We calculated distance to the site's neighbours and change in volume per atom for 14 point defects in crystals that contain oxygen with SevenNet-l3i5 in SevenNet, and the results are collected in the table below.

```
crystal,crystal structure,defect,mean distance to neighbours (Å),change in volume (%)
GeO2,P4_2/mnm,"F-doped, cell of 24 atoms",2.098,2.690
YVO4,I4_1/amd,25% Ta,1.859,2.099
MgZnO2,P3m1,25% Ga,2.013,1.289
TiSiO4,Cmmm,"V-doped, cell of 24 atoms",1.958,-0.482
HfO2,P2_12_12,12.5% N,2.155,0.886
Zr3GeO8,I-42m,16.7% V,1.899,-2.068
Sr2ZrTiO6,I4/m,4.17% N,2.010,0.516
CsOs2O6,Fd-3m,"H-doped, cell of 36 atoms",1.996,0.112
LiBO2,I-42d,12.5% Zn,1.899,7.491
Mg3ZnO4,Pm-3m,16.7% Bi,2.404,14.103
Ba2FeMoO6,Fm-3m,"V-doped, cell of 40 atoms",2.030,-3.622
NaBiO3,R-3,"Cd-doped, cell of 30 atoms",2.381,-0.812
ZrHfTi2O8,Cmm2,12.5% V,1.977,-0.167
SiO2,rutile,12.5% F,1.979,3.463
```

There is no obvious pattern connecting change in volume per atom with distance to the site's neighbours in the table.